Table: volume per atom and net spin moment per atom for crystals of space group Immm that contain tin

This table reports calculated volume per atom and net spin moment per atom for 12 crystals of space group Immm that contain tin. The calculations used PBE in VASP. The mean atomic mass is not a calculated result. It follows directly from the formula.

```
crystal       volume per atom (Å³)  mean atomic mass (u)  net moment per atom (μB)
Y6MnCoSn                      25.7                 85.11                     0.125
Y6Co2Sn                       25.3                 85.56                     0.000
Lu6Co2Sn                      23.4                142.93                     0.000
La3Ni4Sn4                     22.9                102.39                     0.000
La3In2Co4Sn2                  22.5                101.77                     0.502
Y3Fe4Sn4                      20.8                 87.72                     0.846
Lu3Fe4Sn4                     20.1                111.19                     0.798
Ti5MnSn5                      19.6                 80.71                     0.134
Y3Co6Sn5                      18.5                 86.70                     0.000
Y3Ni4Ge2Sn2                   18.4                 80.38                     0.000
VSn3O8                        12.0                 44.59                     0.083
V3SnO8                        10.7                 33.29                     0.250
```

Look at the net spin moment per atom and volume per atom columns side by side. No clear trend appears in this set.